Using VASP with PBE, we computed the transverse speed of sound, density and minimum direct gap of 9 crystals that contain zinc. The table summarizes the results.

\begin{tabular}{lrrrr}
\hline
crystal & structure & transverse speed of sound (km/s) & density (g/cm³) & minimum direct gap (eV) \\
\hline
ZnCd3Te2Se2 & P3m1 & 1.59 & 5.41 & 0.2 \\
ZnCdTe2 & Pmc2\_1 & 1.75 & 5.49 & 0.8 \\
Zn2CdHg3S6 & P3m1 & 1.79 & 5.87 & 0.2 \\
ZnCdSe2 & Pmc2\_1 & 1.92 & 5.25 & 0.7 \\
ZnHgS2 & P3m1 & 1.92 & 5.85 & 0.4 \\
ZnCd2S3 & I-4m2 & 2.17 & 4.46 & 1.2 \\
Zn5Te2SeS2 & I-4m2 & 2.30 & 4.94 & 0.9 \\
Mg5ZnS6 & Cmmm & 4.13 & 2.98 & 1.6 \\
Mg4ZnO5 & C2/m & 5.01 & 4.15 & 3.7 \\
\hline
\end{tabular}

Looking across the table, minimum direct gap and transverse speed of sound mostly move together, a larger minimum direct gap usually meaning a higher transverse speed of sound. ZnCdTe2 runs against this trend: its minimum direct gap is larger than that of ZnHgS2 (0.8 eV against 0.4 eV), yet its transverse speed of sound, at 1.75 km/s, is lower than the 1.92 km/s of ZnHgS2. Of all entries, Mg4ZnO5 has the highest transverse speed of sound, at 5.01 km/s, and ZnCd3Te2Se2 the lowest, at 1.59 km/s. Taken as a group, the 5 crystals that contain cadmium have a mean transverse speed of sound of 1.84 km/s, while the others have one of 3.34 km/s.